Below are mean nearest-neighbour distance, density of states near the Fermi level and surface energy of 11 films with (100) faces that contain molybdenum. We calculated them with VASP at the r2SCAN level.

| crystal | crystal structure | film | mean nearest-neighbour distance (Å) | DOS within 0.2 eV of the Fermi level (states/eV per atom) | surface energy (J/m²) |
|---|---|---|---|---|---|
| Ti3MoN2(100) | Imm2 | 8.3 Å | 2.0222 | 0.68 | 2.0 |
| WMoN(100) | I-4m2 | 6.3 Å | 2.0899 | 0.51 | 2.1 |
| Ti2Mo3(100) | C2/m | 6.3 Å | 2.5782 | 1.20 | 2.5 |
| NiRuMo(100) | C2/m | 9.3 Å | 2.4718 | 0.93 | 2.5 |
| Mo2SiC(100) | Pmn2_1 | 8.9 Å | 2.1183 | 0.69 | 2.7 |
| RuMo(100) | C2 | 7.0 Å | 2.5139 | 1.01 | 2.8 |
| AlWMo(100) | I4mm | 6.5 Å | 2.5456 | 0.62 | 3.0 |
| TaMo2(100) | Fmmm | 6.3 Å | 2.5893 | 1.23 | 3.5 |
| TaW2Mo2(100) | C2/m | 6.5 Å | 2.6401 | 0.90 | 3.7 |
| TaWMo(100) | Fmm2 | 6.4 Å | 2.5930 | 1.26 | 3.8 |
| WMo2(100) | Fmmm | 7.8 Å | 2.5970 | 0.89 | 3.8 |

Where the mean nearest-neighbour distance is larger, the surface energy is usually higher too. The tendency does not hold for Ti2Mo3(100) compared with RuMo(100). Ti2Mo3(100) has the larger mean nearest-neighbour distance, 2.5782 Å against 2.5139 Å. Its surface energy of 2.5 J/m² is still lower than the 2.8 J/m² of RuMo(100).